The values in the following table are the density and volume per atom of 21 crystals that contain hydrogen. I obtained them from SevenNet-0+D3(BJ) calculations carried out in SevenNet 0.13.0. Of the quantities listed, only the mean atomic mass is not a calculated value, because it is given by the formula.

```
crystal,density (g/cm³),volume per atom (Å³),mean atomic mass (u)
H4C5 (P2_1/c),1.32,8.98,7.12
AlH3 (Pnnm),1.34,9.31,7.50
PH2C8SF3 (P-1),2.01,12.03,14.54
NaMgHCl2 (P2/m),2.27,17.41,23.84
CaH2O2 (P-3m1),2.32,10.59,14.82
Na2AsPH8O10 (Pm),2.43,9.94,14.54
NaAsH4O5 (P2_1/m),2.65,10.36,16.54
RbH (rock salt),2.66,27.04,43.24
Mg2H2O3 (P-3m1),2.73,8.58,14.09
K2CaH2I2 (P4/mmm),2.82,31.44,53.44
NaHSeO4 (P2_1/c),3.04,13.04,23.85
SrH2 (fluorite),3.07,16.16,29.88
CsLiH2O2 (Pm),3.09,15.55,28.98
CsRbH2 (P4/mmm),3.13,29.27,55.10
Cs3RbH4 (Pm-3m),3.35,30.23,61.03
CsH (rock salt),3.58,31.09,66.96
RbCdHCO3 (P-6m2),4.11,14.94,36.98
Sr2HN (R-3m),4.14,19.10,47.56
AgHF2 (R-3m),4.35,14.01,36.72
CaGaGeH (P3m1),4.48,17.02,45.86
SrGaGeH (P3m1),5.14,18.66,57.75
```

On the whole, the density is higher where the mean atomic mass is higher. NaMgHCl2 has a higher mean atomic mass than Mg2H2O3 (23.84 u against 14.09 u), yet its density is lower: 2.27 g/cm³ against 2.73 g/cm³. Although the atoms of NaMgHCl2 are heavier than those of Mg2H2O3, each occupies 17.41 Å³ against 8.58 Å³. That is why NaMgHCl2 is the less dense crystal.